### Calculation of maximum atomic spin moments for crystals of space group C2

In the table, calculated values of the maximum atomic spin moments are given for 13 crystals of space group C2. The calculations were performed with GPAW at the LDA level. The calculations were based on structures relaxed in advance with rev-vdW-DF2. Unlike the other quantities, the mean atomic mass follows from the composition alone and was not obtained from the calculations.

```
crystal,mean atomic mass (u),max. spin moment of an atom (μB)
NiSnP2Se6,71,0.9
NiGeP2Se6,67,1.1
MnNiAs2S6,46,1.3
CoAs2PCl2,52,1.5
VCuP2Se6,65,1.8
MnNiSb2S6,55,2.1
CrCuP2S6,37,2.6
CrAgP2Se6,70,2.7
TiCrCl6,39,2.9
MnFeP2S6,37,3.7
MnCrP2S6,36,3.8
MnNiP2S6,37,3.9
MnSnP2S6,43,4.1
```

The maximum atomic spin moment and the mean atomic mass are found to change in opposite directions in most cases. CrAgP2Se6 goes against this: its maximum atomic spin moment is larger than that of MnNiAs2S6 (2.7 μB against 1.3 μB), yet its mean atomic mass is higher (70 u against 46 u). An exception is likewise recorded for MnSnP2S6 relative to CrCuP2S6. The larger maximum atomic spin moment belongs to MnSnP2S6, at 4.1 μB against 2.6 μB, yet a mean atomic mass of 43 u is obtained for MnSnP2S6, which is higher than the 37 u of CrCuP2S6. When the crystals are divided according to whether they contain sulfur, mean maximum atomic spin moments of 3.1 μB (for the 7 that do) and 1.8 μB (for the others) are found. Descending one group in the series MnNiP2S6 3.9 μB, MnNiAs2S6 1.3 μB, MnNiSb2S6 2.1 μB, with all other elements unchanged, the maximum atomic spin moment is not altered in a consistent direction.